# Computed band gap and lattice parameter a of crystals of space group P3m1 that contain nitrogen

The table below lists the band gap and lattice parameter a of 7 crystals of space group P3m1 that contain nitrogen. All values were calculated with PBEsol+D3 in SIESTA.

| crystal | band gap (eV) | a (Å) |
|---|---|---|
| In6SbAs3N2 | 0.00 | 4.0663 |
| Ga3AlN4 | 2.38 | 3.1585 |
| Ga6SbAs3N2 | 0.00 | 3.7828 |
| AlIn2N3 | 0.39 | 3.3875 |
| GaInN2 | 0.34 | 3.3532 |
| GaAlN2 | 2.94 | 3.1396 |
| Al6SbAs3N2 | 0.00 | 3.7451 |

At the top end, the lattice parameter a of In6SbAs3N2 was 4.0663 Å. At the bottom end was GaAlN2, with a lattice parameter a of 3.1396 Å. Crystals with a larger lattice parameter a tended to have a smaller band gap. The trend was broken by AlIn2N3 and GaInN2: although the lattice parameter a of AlIn2N3 (3.3875 Å) was larger than that of GaInN2 (3.3532 Å), its band gap (0.39 eV) was larger than that of GaInN2 (0.34 eV). The lattice parameter a increased steadily along the series Al6SbAs3N2 3.7451 Å, Ga6SbAs3N2 3.7828 Å, In6SbAs3N2 4.0663 Å, in which one element moved down its group.